Shear modulus, lattice parameter a and bulk modulus across crystals of space group R3 that contain oxygen

The shear modulus, lattice parameter a and bulk modulus shown below for 15 crystals of space group R3 that contain oxygen were calculated with SevenNet-0, with every run done in SevenNet 0.13.0.

| crystal | shear modulus (GPa) | a (Å) | bulk modulus (GPa) |
|---|---|---|---|
| YAl2GaO6 | 79 | 5.1400 | 175.9 |
| Mg2TiSiO6 | 83 | 4.9627 | 168.2 |
| LiGaSn2O6 | 54 | 5.3034 | 132.5 |
| Li7TiO6 | 37 | 5.6040 | 76.0 |
| YAlIn2O6 | 64 | 5.4456 | 160.2 |
| CaCdSn2O6 | 47 | 5.5531 | 127.5 |
| YScAlInO6 | 61 | 5.4476 | 128.6 |
| LiTi2InO6 | 56 | 5.1646 | 120.7 |
| Al2GeSnO6 | 65 | 5.1395 | 157.8 |
| Cd2GeSnO6 | 40 | 5.3913 | 135.7 |
| Ti3InO6 | 46 | 5.2967 | 107.1 |
| Ni3SO6 | 67 | 4.9427 | 173.8 |
| ScAl3O6 | 107 | 4.9438 | 203.2 |
| Mg2SiGeO6 | 94 | 4.9067 | 176.1 |
| TiAl3O6 | 94 | 4.8971 | 198.2 |

There is a general trend for the shear modulus to fall as the lattice parameter a rises, although it does not hold for every crystal. YScAlInO6 goes against the trend when set beside Ti3InO6. Its lattice parameter a is larger, 5.4476 Å against 5.2967 Å, while its shear modulus is higher, 61 GPa against 46 GPa.